The table lists maximum atomic spin moment and gap between filled and empty levels for 14 point defects in crystals that contain fluorine, calculated with HSE06 in VASP. Atomic positions and cells were first relaxed with PBEsol.

```
crystal,crystal structure,defect,max. spin moment of an atom (μB),gap between filled and empty levels (eV)
Li4NF,I4_1/a,"F vacancy, cell of 23 atoms",0.038,0.8
LiNbF6,R-3,"Li vacancy, cell of 31 atoms",0.101,0.0
SnPbF4,C222_1,"Al-doped, cell of 24 atoms",0.161,0.6
Mg3CdF8,Cmcm,"Na-doped, cell of 24 atoms",0.179,0.1
SrF2,I4/mmm,"Sr vacancy, −2.25% biaxial strain in the (001) plane, cell of 23 atoms",0.217,0.4
CsAs4F13,I-4,"S-doped, cell of 36 atoms",0.336,2.1
AlTlF4,P4/mmm,12.5% O,0.658,0.0
PaNa3F8,I4/mmm,12.5% O,0.735,3.2
TlAgGeF6,F-43m,"V-doped, cell of 36 atoms",0.960,3.1
Mg3NiF8,P2/m,6.25% O,1.794,2.7
CaF2,fluorite,"Co-doped, cell of 24 atoms",2.815,6.2
Mg3FeF8,Cmmm,"F vacancy (site 1 of 3), cell of 23 atoms",3.738,1.8
MnNi3F8,P2/m,"Mn-on-Ni antisite (site 1 of 2), cell of 24 atoms",4.614,4.2
Mn3NiF8,P2/m,"Ni-on-Mn antisite (site 2 of 2), cell of 24 atoms",4.645,4.3
```

Where the gap between filled and empty levels is larger, the maximum atomic spin moment is usually larger too. The trend fails for the F vacancy in Li4NF against AlTlF4 with 12.5% O. Gap between filled and empty levels: 0.8 eV and 0.0 eV. Maximum atomic spin moment: 0.038 μB and 0.658 μB. So the F vacancy in Li4NF has the larger gap between filled and empty levels, yet its maximum atomic spin moment is smaller. The 3 crystals that contain nickel have a mean gap between filled and empty levels of 3.7 eV, the others one of 1.7 eV.